## Calculated surface energy and mean nearest-neighbour distance for a set of films with (111) faces

For 6 films with (111) faces, the surface energy and mean nearest-neighbour distance listed in the table are results of calculations carried out with LAMMPS 22 Jul 2025 at the EAM level.

```
crystal	crystal structure	film	surface energy (J/m²)	mean nearest-neighbour distance (Å)
Ta(111)	bcc	4.7 Å	2.55	2.6315
Nb(111)	bcc	5.6 Å	2.46	2.5359
Fe(111)	bcc	4.0 Å	2.01	2.4402
Pd(111)	fcc	9.0 Å	1.22	2.6909
NiAg3(111)	Cu3Au type	6.9 Å	1.01	2.7446
Al3Ag(111)	Cu3Au type	14.1 Å	0.95	2.8305
```

- The data suggest that the mean nearest-neighbour distance is generally smaller in crystals whose surface energy is higher.
- A counterexample is provided by Ta(111), whose surface energy is higher than that of Fe(111) (2.55 J/m² against 2.01 J/m²) while its mean nearest-neighbour distance is larger (2.6315 Å against 2.4402 Å).
- Of the crystals in the table, Al3Ag(111) has the largest mean nearest-neighbour distance, at 2.8305 Å, while Fe(111) has the smallest, at 2.4402 Å.